# Silicon-doped crystals: distance to the site's neighbours and substitution energy

We calculated the distance to the site's neighbours and substitution energy of 13 silicon-doped crystals. The method was r2SCAN+D3(BJ)-ATM. The program was the unnamed code. The results are collected in the table below.

```
crystal      crystal structure                      defect  mean distance to neighbours (Å)  substitution energy (eV)
GaS                   P6_3/mmc  Si-doped, cell of 32 atoms                           2.2916                     3.847
TiN                  rock salt  Si-doped, cell of 54 atoms                           1.9436                     3.751
Bi2Te3                    R-3m  Si-doped, cell of 35 atoms                           3.0035                     3.060
MgAlInSe4                  I-4  Si-doped, cell of 56 atoms                           2.2882                     2.925
Al5In2As4P3                R3m  Si-doped, cell of 42 atoms                           2.4584                     2.669
HgTe               zinc blende  Si-doped, cell of 54 atoms                           2.4645                     1.916
Ca3Zn2Cu2P4              P-3m1  Si-doped, cell of 33 atoms                           2.3206                     1.702
BSb                zinc blende  Si-doped, cell of 32 atoms                           2.5137                     1.431
Al3Ga5N8                  P3m1  Si-doped, cell of 48 atoms                           1.7730                     0.793
In3P2N                    P3m1  Si-doped, cell of 24 atoms                           2.5690                     0.430
GaInN2                      Cm  Si-doped, cell of 36 atoms                           1.7998                    -0.450
V3Ge                     Pm-3n  Si-doped, cell of 32 atoms                           2.6009                    -0.532
Cu3PSe4                  I-42m  Si-doped, cell of 32 atoms                           2.2943                    -1.318
```

Let us start with the substitution energy. Si-doped GaS has the highest substitution energy in the table, at 3.847 eV. Si-doped Cu3PSe4 has the lowest, at -1.318 eV. Does the distance to the site's neighbours depend on the substitution energy here? The table gives no clear sign of it.